### Crystals of space group Cm that contain silicon: calculated shear modulus, bulk modulus, mean nearest-neighbour distance and formation energy

We have now completed SevenNet-l3i5 calculations in SevenNet 0.13.0 for 12 crystals of space group Cm that contain silicon, and the table below gives the resulting shear modulus, bulk modulus, mean nearest-neighbour distance and formation energy for each of them.

| crystal | shear modulus (GPa) | bulk modulus (GPa) | mean nearest-neighbour distance (Å) | formation energy (eV/atom) |
|---|---|---|---|---|
| MgZnSi2GeO8 | 56.9 | 95.8 | 1.726 | -2.2029 |
| ZnSiO3 | 31.9 | 67.7 | 1.755 | -1.9592 |
| Sc2SiGeO7 | 59.6 | 147.2 | 1.763 | -2.8456 |
| Y2SiGeO7 | 50.8 | 128.7 | 1.796 | -2.9061 |
| La2SiGeO7 | 33.5 | 107.0 | 1.825 | -2.8824 |
| Si5Ge2SnC4 | 54.3 | 106.4 | 2.024 | 0.2785 |
| Na4SiGeS5O | 10.5 | 26.9 | 2.243 | -1.1262 |
| Na4SiGeS6 | 9.9 | 25.4 | 2.378 | -0.9269 |
| Si7Ge3 | 43.1 | 83.9 | 2.385 | 0.0023 |
| HfSi5Ge6 | 24.9 | 66.0 | 2.428 | 0.1077 |
| ZrHfTi2Si8 | 75.2 | 147.3 | 2.541 | -0.6109 |
| W3MoSi7Ge | 94.8 | 212.8 | 2.619 | -0.3403 |

The highest formation energy in the table belongs to Si5Ge2SnC4 (0.2785 eV/atom), and the lowest to Y2SiGeO7 (-2.9061 eV/atom). In most cases, the crystals whose formation energy is higher are also those whose mean nearest-neighbour distance is larger. Against this trend, Si5Ge2SnC4 combines a higher formation energy than ZrHfTi2Si8 (0.2785 eV/atom versus -0.6109 eV/atom) with a mean nearest-neighbour distance that is smaller (2.024 Å versus 2.541 Å). The comparison of MgZnSi2GeO8 with Y2SiGeO7 also runs against the trend, since MgZnSi2GeO8 reaches a higher formation energy (-2.2029 eV/atom versus -2.9061 eV/atom) but its mean nearest-neighbour distance (1.726 Å) is smaller than that of Y2SiGeO7 (1.796 Å).